## A table of surface energy, mean nearest-neighbour distance, minimum direct gap and ionisation energy for films that contain gallium

For 9 films that contain gallium, the surface energy, mean nearest-neighbour distance, minimum direct gap and ionisation energy were calculated with r2SCAN+D3(BJ) in the unnamed code, and the results are collected below.

```
crystal           crystal structure    film  surface energy (J/m²)  mean nearest-neighbour distance (Å)  minimum direct gap (eV)  ionisation energy (eV)
Al3GaO6(11-20)                  R-3   9.8 Å                  1.957                                1.803                      4.3                    8.00
AlGa2P3(010)                   Imm2  11.7 Å                  1.043                                2.330                      2.0                    5.74
GaAlP2(110)                   I-42d   7.7 Å                  1.124                                2.325                      2.0                    5.81
GaInP2(11-20)                  P3m1  10.0 Å                  0.785                                2.384                      1.9                    5.49
GaIn2AsP2(010)                   Cc  12.3 Å                  0.830                                2.426                      1.5                    5.37
Sc4AlGaN6(010)                 C2/m   9.2 Å                  3.100                                2.052                      1.3                    3.51
ScGaCu2O4(11-20)              P-3m1   7.7 Å                  1.318                                1.866                      1.3                    4.31
AlGaInAs3(010)                 Imm2   6.2 Å                  0.882                                2.483                      1.1                    5.21
Ga3Sb2P(010)                   Imm2  18.7 Å                  0.701                                2.451                      0.7                    4.71
```

On the whole, the ionisation energy is higher where the minimum direct gap is larger, although the rule is not strict. One exception is Sc4AlGaN6(010), which has a larger minimum direct gap than Ga3Sb2P(010) (1.3 eV against 0.7 eV) but a lower ionisation energy (3.51 eV against 4.71 eV). At 4.3 eV, the minimum direct gap of Al3GaO6(11-20) is the largest in the table. At the other end stands Ga3Sb2P(010), whose minimum direct gap of 0.7 eV is the smallest.